### Computed ionisation energy, band gap and electron affinity for films that contain chlorine

For 12 films that contain chlorine, ionisation energy, band gap and electron affinity were calculated with r2SCAN, using VASP 6.6.1. The results are tabulated below. Geometry came from a prior PBEsol relaxation.

```
crystal          crystal structure                     film  ionisation energy (eV)  band gap (eV)  electron affinity (eV)
GdCl3(0001)                 P6_3/m                    8.1 Å                     8.5            4.0                    4.44
AgCl(001)                rock salt                   16.3 Å                     5.5            1.5                    4.01
Rb2CdCl4(100)               I4/mmm                   13.0 Å                     6.5            3.8                    2.67
Cs2TiPCl(11-20)              P-6m2                    6.4 Å                     2.9            0.5                    2.44
CaCl2(111)                       –   8 Å, Cl at the surface                     7.7            5.9                    1.77
CsTlICl(110)                  P4mm                   13.7 Å                     5.0            3.3                    1.71
Na5Br2Cl3(100)                C2/m                    9.1 Å                     6.7            5.2                    1.50
Li4BrCl3(010)                 C2/m                    9.1 Å                     6.7            5.5                    1.19
NaCl(001)                        –  14 Å, Na at the surface                     7.0            5.9                    1.09
BaHCl(100)                       –   9 Å, Ba at the surface                     5.0            4.1                    0.93
KCl(001)                 rock salt                    9.4 Å                     6.5            5.8                    0.74
Ba2Ca3Cl10(001)                  –  10 Å, Ba at the surface                     5.6            4.9                    0.72
```

- As a rule, the ionisation energy is higher in crystals whose band gap is larger.
- The tendency does not hold for KCl(001) and GdCl3(0001). Despite a larger band gap (5.8 eV against 4.0 eV), KCl(001) has a lower ionisation energy, 6.5 eV against 8.5 eV.
- Of all entries, GdCl3(0001) shows the highest ionisation energy (8.5 eV) and Cs2TiPCl(11-20) the lowest (2.9 eV).